Calculated formation energy and band gap of crystals of space group P-42m

For 7 crystals of space group P-42m, the formation energy and band gap were calculated with LDA, using SIESTA. The results are given in the table below. Measured band gaps are usually larger than those calculated with LDA.

```
crystal      formation energy (eV/atom)  band gap (eV)
Ba3CaZr4O12                     −3.7552          3.399
Ca4SiI2Br2                      −1.3667          0.341
Li2AuAsTe4                      −0.1537          0.000
Zr3HfO8                         −3.9612          4.012
BaCa3Zr4O12                     −3.7195          3.692
Si14GeSn                         0.0372          0.188
Si14SnPb                         0.1220          0.000
```

The formation energy is highest for Si14SnPb, at 0.1220 eV/atom, and lowest for Zr3HfO8, at −3.9612 eV/atom. On the whole, a larger band gap goes together with a lower formation energy in this table. One exception concerns BaCa3Zr4O12 and Ba3CaZr4O12. The band gap is larger for BaCa3Zr4O12 (3.692 eV) than for Ba3CaZr4O12 (3.399 eV), while the formation energy of BaCa3Zr4O12, at −3.7195 eV/atom, is higher than that of Ba3CaZr4O12, at −3.7552 eV/atom. For the 3 crystals that contain oxygen, the formation energy averages −3.8120 eV/atom. The other crystals average −0.3403 eV/atom.